Calculated with r2SCAN+rVV10 in the unnamed code, the minimum direct gap, electron affinity and ionisation energy of 9 films that contain aluminium are collected in the table below. The crystal structures were relaxed beforehand with PBEsol.

```
crystal	crystal structure	film	minimum direct gap (eV)	electron affinity (eV)	ionisation energy (eV)
NaLiAl2Se4(010)	C222_1	9.6 Å	1.4	3.435	4.8
AlIn4As2P3(11-20)	R3m	4.2 Å	2.2	3.588	5.6
AlGa4SbAs4(010)	Cm	4.1 Å	1.8	3.676	5.4
Al2GaSb3(11-20)	P3m1	4.3 Å	1.7	3.721	5.2
AlGaInSb2P(110)	C222_1	17.2 Å	1.0	3.734	4.7
AlInAsP(11-20)	R3m	16.3 Å	1.5	4.085	5.3
Al3Ga2Sb5(100)	C2	9.7 Å	0.6	4.154	4.7
AlInCu2O4(10-10)	P-3m1	13.3 Å	1.0	4.272	4.9
AlIn2Cu3O6(100)	C2/m	10.1 Å	1.1	4.421	5.0
```

At 2.2 eV, the minimum direct gap of AlIn4As2P3(11-20) is the largest in the set, and at 0.6 eV, that of Al3Ga2Sb5(100) is the smallest. Crystals with a higher ionisation energy mostly have a larger minimum direct gap as well. Compare AlInAsP(11-20) with Al2GaSb3(11-20): the ionisation energy is 5.3 eV against 5.2 eV, while the minimum direct gap is 1.5 eV against 1.7 eV, so AlInAsP(11-20) has the smaller minimum direct gap despite the higher ionisation energy.